## Calculated density of states near the Fermi level and work function of films with (110) faces

This table holds 11 films with (110) faces. The density of states near the Fermi level and work function shown for each were calculated with PBE+rVV10L in VASP 6.6.1. For the structures themselves I relied on a prior relaxation with PBE.

| crystal | crystal structure | film | DOS within 0.2 eV of the Fermi level (states/eV per atom) | work function (eV) |
|---|---|---|---|---|
| Fe2NiRu(110) | – | 8 Å, Ni at the surface | 1.25 | 4.7 |
| MnGa(110) | P4/mmm | 9.6 Å | 0.68 | 4.6 |
| Fe2RuOs(110) | – | 8 Å, Os at the surface | 1.32 | 4.9 |
| Co2Ir(110) | – | 8 Å, Ir at the surface | 1.42 | 5.2 |
| Co(110) | – | 8 Å, Co at the surface | 1.13 | 4.5 |
| AlFe(110) | CsCl type | 6.1 Å | 1.27 | 4.8 |
| Al2CuIr(110) | Cmme | 10.8 Å | 0.32 | 4.8 |
| FeRu(110) | – | 8 Å, Ru at the surface | 1.52 | 4.9 |
| InAu(110) | P4/mmm | 5.3 Å | 0.41 | 4.4 |
| TiN(110) | – | 8 Å, Ti at the surface | 0.52 | 3.2 |
| NiMoSi(110) | half-Heusler | 9.9 Å | 1.08 | 4.8 |

No crystal in the table has a density of states near the Fermi level above that of FeRu(110) (1.52 states/eV per atom) or below that of Al2CuIr(110) (0.32 states/eV per atom). A higher density of states near the Fermi level tends to come with a larger work function here, although the pattern is not strict. Compare Co(110) with Al2CuIr(110): with density of states near the Fermi level values of 1.13 states/eV per atom and 0.32 states/eV per atom, the density of states near the Fermi level of Co(110) is higher. Its work function, however, is smaller, at 4.5 eV against 4.8 eV. If I take only the 4 crystals that contain iron, the mean density of states near the Fermi level is 1.34 states/eV per atom. Without them it is 0.79 states/eV per atom.